# Calculated density, density of states near the Fermi level and degree of spin polarisation near the Fermi level for crystals that contain sulfur

We ran rev-vdW-DF2 calculations in VASP on 15 crystals that contain sulfur, and the table shows the resulting density, density of states near the Fermi level and degree of spin polarisation near the Fermi level. Note on the columns: the mean atomic mass follows from the formula alone and does not depend on the calculations.

```
crystal	structure	mean atomic mass (u)	density (g/cm³)	DOS within 0.2 eV of the Fermi level (states/eV per atom)	degree of spin polarisation (%)
CrPtTeS	R3m	101.7	7.667	0.5	65
FeSbTe2S2	P-6m2	82.8	6.175	0.6	12
VPtSe2S2	P-3m1	78.0	6.689	0.5	72
PtReSnS6	P3m1	76.9	6.466	0.3	71
VWSe2S2	P-6m2	76.1	6.676	0.3	6
VSnSe2S2	Pm	65.3	4.941	0.5	38
NbFeSe2S2	P2/m	61.8	5.489	0.5	51
NbCrSe2S2	P2/m	61.2	5.198	0.4	17
ZrVSe2S2	P-3m1	60.7	4.763	0.3	52
VWS4	P-6m2	60.5	5.736	0.3	37
MnSeS	P2/m	55.3	4.968	0.5	27
LaCoSO2	Pmm2	52.4	5.859	0.6	10
CoSbSO2	Pmm2	49.0	5.596	0.4	36
Mn2SeSO	P-6m2	47.4	5.318	0.4	41
NbFeS4	P2/m	46.2	4.389	0.5	46
```

Looking at the degree of spin polarisation near the Fermi level, the values span from 6 % for VWSe2S2 to 72 % for VPtSe2S2. We could not find any clear connection between the degree of spin polarisation near the Fermi level and the mean atomic mass in these crystals. If we separate out the 3 crystals that contain platinum, their mean degree of spin polarisation near the Fermi level is 69 %, against 31 % for the remainder of the table.